### Results for crystals of space group I-4m2: density and formation energy

The table below lists the density and formation energy of 16 crystals of space group I-4m2, calculated with SCAN in VASP.

| crystal | density (g/cm³) | formation energy (eV/atom) |
|---|---|---|
| GaPb | 9.136 | 0.1814 |
| Hg3SeS2 | 7.678 | -0.1707 |
| Ge5SnPb4 | 6.978 | 0.1809 |
| Ge5Sn2Pb3 | 6.637 | 0.1512 |
| ZrHfGe2O8 | 6.422 | -2.8385 |
| ZrHfSiGeO8 | 6.137 | -3.1725 |
| In5As2P3 | 5.105 | -0.3234 |
| ZrGeO4 | 5.065 | -2.7072 |
| Cd3SeS2 | 5.049 | -0.7424 |
| Si3Ge5Sn2 | 4.732 | 0.0858 |
| Si4Ge5Sn | 4.357 | 0.0693 |
| KInF4 | 3.889 | -2.7322 |
| KGaF4 | 3.333 | -2.8716 |
| Si5Ge | 2.889 | 0.0115 |
| KAlF4 | 2.638 | -3.5377 |
| Si5C | 2.575 | 0.2277 |

- The density ranges from 2.575 g/cm³ for Si5C to 9.136 g/cm³ for GaPb.
- The density and the formation energy do not appear to be related in any clear way for these crystals.
- Averaged over the 3 crystals that contain lead, the density is 7.584 g/cm³. The remaining crystals average 4.605 g/cm³.